This table holds calculated values, not measured ones: the mean nearest-neighbour distance, density and c-axis Drude plasma energy of 10 crystals of space group P3m1, obtained with r2SCAN in the unnamed plane-wave code. The mean atomic mass is given by the formula and does not depend on the calculations.

\begin{tabular}{lrrrr}
\hline
crystal & mean nearest-neighbour distance (Å) & mean atomic mass (u) & density (g/cm³) & c-axis Drude plasma energy (eV) \\
\hline
AgRhIr2 & 2.6873 & 148.8 & 16.742 & 5.71 \\
TaWSi & 2.5385 & 131.0 & 13.138 & 5.67 \\
CuAuPd2 & 2.6660 & 118.3 & 13.220 & 5.09 \\
TaWSiC & 2.3055 & 101.2 & 12.804 & 4.22 \\
InCuPd2 & 2.6660 & 97.8 & 10.225 & 5.15 \\
AlCuPt & 2.5491 & 95.2 & 11.312 & 7.83 \\
Zr2Ta2CN & 2.2212 & 95.1 & 10.534 & 2.56 \\
Al3NiIrRu & 2.5236 & 72.2 & 9.337 & 4.61 \\
Ti2CuAg & 2.6958 & 66.8 & 6.908 & 1.85 \\
TaSi2C3 & 1.9312 & 45.5 & 6.500 & 2.82 \\
\hline
\end{tabular}

The highest c-axis Drude plasma energy in the table belongs to AlCuPt, at 7.83 eV, and the lowest to Ti2CuAg, at 1.85 eV. On the whole, the c-axis Drude plasma energy is higher where the mean atomic mass is higher, though not in every case.

The tendency does not hold for CuAuPd2 and AlCuPt. The mean atomic mass of CuAuPd2 is 118.3 u and that of AlCuPt is 95.2 u, but the c-axis Drude plasma energy of CuAuPd2, 5.09 eV, is lower than the 7.83 eV of AlCuPt. The mean atomic mass of AlCuPt (95.2 u) is close to that of Zr2Ta2CN (95.1 u). Their c-axis Drude plasma energies, however, differ clearly, at 7.83 eV and 2.56 eV.

Not all of these crystals are known to be makeable, and calculations of this kind cannot settle that. Some exist only on paper.